For 7 films that contain oxygen I calculated the band gap and electron affinity with WC, using GPAW. The results are in the table below. The crystal structures were relaxed with PBE before these calculations.

```json
[
  {"crystal": "GeO2(010)", "crystal structure": "Pbcn", "film": "5.4 Å", "band gap (eV)": 1.4, "electron affinity (eV)": 6.12},
  {"crystal": "TiO2(100)", "crystal structure": "rutile", "film": "11.6 Å", "band gap (eV)": 1.9, "electron affinity (eV)": 5.73},
  {"crystal": "HfTiO4(100)", "crystal structure": "P2_1", "film": "14.8 Å", "band gap (eV)": 2.3, "electron affinity (eV)": 4.98},
  {"crystal": "AlGaO3(100)", "crystal structure": "C2/m", "film": "11.8 Å", "band gap (eV)": 2.8, "electron affinity (eV)": 4.18},
  {"crystal": "Ta2O5(010)", "crystal structure": "Cmmm", "film": "6.6 Å", "band gap (eV)": 1.8, "electron affinity (eV)": 3.83},
  {"crystal": "MgTi2O5(001)", "crystal structure": "Cmcm", "film": "5.1 Å", "band gap (eV)": 2.6, "electron affinity (eV)": 3.47},
  {"crystal": "TaAlO4(001)", "crystal structure": "C2/m", "film": "6.2 Å", "band gap (eV)": 4.3, "electron affinity (eV)": 2.62}
]
```

Of all entries, GeO2(010) has the largest electron affinity, at 6.12 eV, and TaAlO4(001) has the smallest, at 2.62 eV. I see a general tendency for a larger electron affinity to go with a smaller band gap. HfTiO4(100) does not fit the trend. Compared with Ta2O5(010), its electron affinity is larger (4.98 eV against 3.83 eV), while its band gap is larger (2.3 eV against 1.8 eV).